**Exercise on crystals that contain oxygen: band gaps**

Using GPAW at the PBE0@PBE level, we computed the band gaps of 8 crystals that contain oxygen. The table collects these results. The structures used here were not relaxed with the same method: they had been relaxed with LDA beforehand. The mean atomic mass is included for comparison. It is taken from the formula and does not depend on the calculations.

```json
[
  {"crystal": "LiYS2O8 (Amm2)", "mean atomic mass (u)": 24.0, "band gap (eV)": 8.0},
  {"crystal": "GaPO4 (P3_121)", "mean atomic mass (u)": 27.4, "band gap (eV)": 7.6},
  {"crystal": "InGaZnO4 (R3m)", "mean atomic mass (u)": 44.8, "band gap (eV)": 4.0},
  {"crystal": "Ga2O3 (R-3c)", "mean atomic mass (u)": 37.5, "band gap (eV)": 5.5},
  {"crystal": "CO2 (P4_12_12)", "mean atomic mass (u)": 14.7, "band gap (eV)": 9.8},
  {"crystal": "Li2TeO3 (Cc)", "mean atomic mass (u)": 31.6, "band gap (eV)": 4.5},
  {"crystal": "SiO2 (rutile)", "mean atomic mass (u)": 20.0, "band gap (eV)": 8.6},
  {"crystal": "Y2HfSiO7 (Cm)", "mean atomic mass (u)": 45.1, "band gap (eV)": 7.2}
]
```

In most cases, the crystal with the higher mean atomic mass has the smaller band gap. Compare Y2HfSiO7 with Li2TeO3. Although Y2HfSiO7 has the higher mean atomic mass of the two (45.1 u against 31.6 u), its band gap of 7.2 eV is larger than the 4.5 eV of Li2TeO3.